We calculated surface energy relative to the bulk and H2 and electron affinity for 7 films with (10-10) faces with PBEsol in VASP, and the results are collected in the table below.

\begin{tabular}{lrrrr}
\hline
crystal & crystal structure & film & surface energy against bulk and H2 (J/m²) & electron affinity (eV) \\
\hline
SnC(10-10) & P6\_3mc & 6.2 Å, H-capped & -0.17 & 2.494 \\
Sn(10-10) & P6\_3/mmc & 4.0 Å, H-capped & 0.38 & 3.654 \\
SiC(10-10) & P6\_3mc & 8.0 Å, H-capped & -0.01 & 2.376 \\
SiSn(10-10) & P-3m1 & 7.3 Å, H-capped & 0.28 & 3.694 \\
Ge3Sn(10-10) & P-3m1 & 14.4 Å, H-capped & 0.30 & 4.085 \\
SiGe3(10-10) & P6\_3mc & 6.9 Å, H-capped & 0.26 & 3.568 \\
GeSn(10-10) & wurtzite & 7.5 Å, H-capped & 0.36 & 3.724 \\
\hline
\end{tabular}

For electron affinity, the range runs from 2.376 eV for SiC(10-10) up to 4.085 eV for Ge3Sn(10-10). In most cases a larger electron affinity goes along with a higher surface energy relative to the bulk and H2. Compare Ge3Sn(10-10) with Sn(10-10): Ge3Sn(10-10) has the larger electron affinity, 4.085 eV against 3.654 eV, and still its surface energy relative to the bulk and H2 is lower, 0.30 J/m² against 0.38 J/m². If we split the table, the 3 crystals that contain germanium come to 3.792 eV on average for electron affinity, and the remaining ones to 3.054 eV.